The table below lists the onset of strong absorption, reflectance at 589 nm and effective electron mass of 6 crystals of two elements, calculated at the r2SCAN+D3(BJ) level with VASP.

\begin{tabular}{lrrrr}
\hline
crystal & structure & onset of absorption above 10 per μm (eV) & reflectance at 589 nm (\%) & electron mass (mₑ) \\
\hline
SnS2 & P6\_3mc & 2.8 & 26 & 0.40 \\
ZrS2 & CdI2 type & 2.0 & 38 & 0.67 \\
SiS2 & CdI2 type & 4.1 & 23 & 0.38 \\
MoSe2 & P6\_3/mmc & 1.7 & 44 & 0.58 \\
RuO4 & C2/c & 2.8 & 23 & 2.37 \\
AuCl3 & P2\_1/c & 1.9 & 28 & 1.99 \\
\hline
\end{tabular}

SiS2 shows the highest onset of strong absorption in the table, at 4.1 eV, whilst MoSe2 shows the lowest, at 1.7 eV. The data suggest that the reflectance at 589 nm is generally lower for crystals with a higher onset of strong absorption. ZrS2 and AuCl3 are an exception: the onset of strong absorption of ZrS2 is higher (2.0 eV against 1.9 eV), but its reflectance at 589 nm of 38 % is higher than that of AuCl3 (28 %).